### Formation energy and elastic constant C44 of crystals that contain niobium

The formation energy and elastic constant C44 given here for 10 crystals that contain niobium are results of MACE-MPA-0 calculations carried out with MACE 0.3.16.

| crystal | structure | formation energy (eV/atom) | C44 (GPa) |
|---|---|---|---|
| CaNbSO2 | P4/mmm | -2.26 | 12.03 |
| ZrNbPb2O6 | I4mm | -2.34 | 16.10 |
| Nb3SnPb2O9 | P4/mmm | -2.04 | 35.40 |
| Ti2NbMoN4 | P4/mmm | -1.17 | 47.25 |
| Nb2Ni | I4/mcm | -0.18 | 56.98 |
| Li2TaNbO6 | R3 | -2.76 | 64.16 |
| ZrNb2H4 | I4_1/a | -0.41 | 65.33 |
| Ba2NbSnO6 | I4/m | -2.60 | 67.49 |
| Ti3NbN4 | P4/mmm | -1.57 | 100.87 |
| TaNb2P3 | P-3m1 | -0.56 | 144.44 |

- A formation energy of -0.18 eV/atom is calculated for Nb2Ni, the highest value in the table. The lowest, -2.76 eV/atom, belongs to Li2TaNbO6.
- No clear relation between the formation energy and the elastic constant C44 is seen in this table.
- The mean formation energy is -2.40 eV/atom for the 5 crystals that contain oxygen and -0.78 eV/atom for all others in the table.

The calculations do not indicate whether each crystal can be made, and some of those listed exist only on paper.